The table below lists the formation energy, density and volume per atom of 16 crystals of space group R3m, calculated with PET-OMat-S in UPET. The mean atomic mass in the table is not a calculated result but follows directly from the chemical formula.

| crystal | formation energy (eV/atom) | density (g/cm³) | volume per atom (Å³) | mean atomic mass (u) |
|---|---|---|---|---|
| CuBiTe2 | -0.0044 | 6.6 | 33.4 | 132 |
| Hg5Se4S | -0.1759 | 7.5 | 30.0 | 135 |
| Ge5Sn2Pb | 0.1278 | 5.8 | 29.1 | 101 |
| In2AsP | -0.2246 | 5.0 | 28.0 | 84 |
| Ga2In5As3P4 | -0.2307 | 4.8 | 26.2 | 76 |
| Hg2Pb3Se2S3 | -0.3048 | 8.2 | 26.0 | 128 |
| ZrSiGe2 | 0.2504 | 4.4 | 24.9 | 66 |
| Zn5Se2S3 | -0.7641 | 4.5 | 21.5 | 58 |
| AlAuSeS | -0.3516 | 7.3 | 19.0 | 84 |
| MnCu4Sn | 0.0503 | 8.3 | 14.3 | 71 |
| Fe2CoNi2Pt3 | -0.0247 | 13.7 | 13.2 | 109 |
| LiFe6SiGe3 | -0.2016 | 7.0 | 12.6 | 53 |
| TiTaNb2Co8 | -0.2134 | 9.8 | 12.5 | 74 |
| AlCo8Mo3 | -0.0218 | 9.1 | 11.9 | 66 |
| ZrMoCN | -0.7688 | 7.8 | 11.3 | 53 |
| Ti3VWC5 | -0.6369 | 7.3 | 10.0 | 44 |

Crystals with a higher mean atomic mass tend to have a larger volume per atom as well, though the trend is not strict. Not every pair follows it, however. For Fe2CoNi2Pt3 the mean atomic mass is 109 u and for Ga2In5As3P4 it is 76 u, so Fe2CoNi2Pt3 has the higher mean atomic mass, but its volume per atom of 13.2 Å³ is smaller than the 26.2 Å³ found for Ga2In5As3P4. Another departure from the trend appears with TiTaNb2Co8 and Zn5Se2S3. Although the mean atomic mass of TiTaNb2Co8 is higher (74 u compared with 58 u for Zn5Se2S3), its volume per atom (12.5 Å³) is smaller than that of Zn5Se2S3 (21.5 Å³). Of the crystals in the table, CuBiTe2 has the largest volume per atom, at 33.4 Å³, and Ti3VWC5 has the smallest, at 10.0 Å³. Taking only the 3 crystals that contain cobalt, the volume per atom averages 12.5 Å³, whereas the others average 22.0 Å³.

Calculations of this kind do not show whether all of these crystals can actually be made, and some of them exist only on paper.